None of the numbers below were measured. The maximum atomic spin moment and formation energy of these 6 crystals of space group Pmmm that contain carbon were calculated with PBE in VASP 6.6.1. Unlike the other properties, the mean atomic mass needs no calculation beyond simple arithmetic, since it comes straight from the formula.

```
crystal       max. spin moment of an atom (μB)  mean atomic mass (u)  formation energy (eV/atom)
Cr3NiC4                                   1.50                 32.84                       0.309
TiCrCN                                    2.27                 31.47                      -0.731
Zn4Ni2Ir11C6                              0.62                111.54                       0.482
Cr3FeC4                                   1.63                 32.48                       0.199
VCr3C4                                    1.22                 31.87                      -0.043
NbCr3C4                                   1.64                 37.12                      -0.016
```

Look down the table and a trend appears: crystals whose maximum atomic spin moment is larger usually have a formation energy that is lower. The trend does not hold for Cr3FeC4 and VCr3C4. With 1.63 μB against 1.22 μB, Cr3FeC4 is the one whose maximum atomic spin moment is larger, but its formation energy is higher (0.199 eV/atom against -0.043 eV/atom).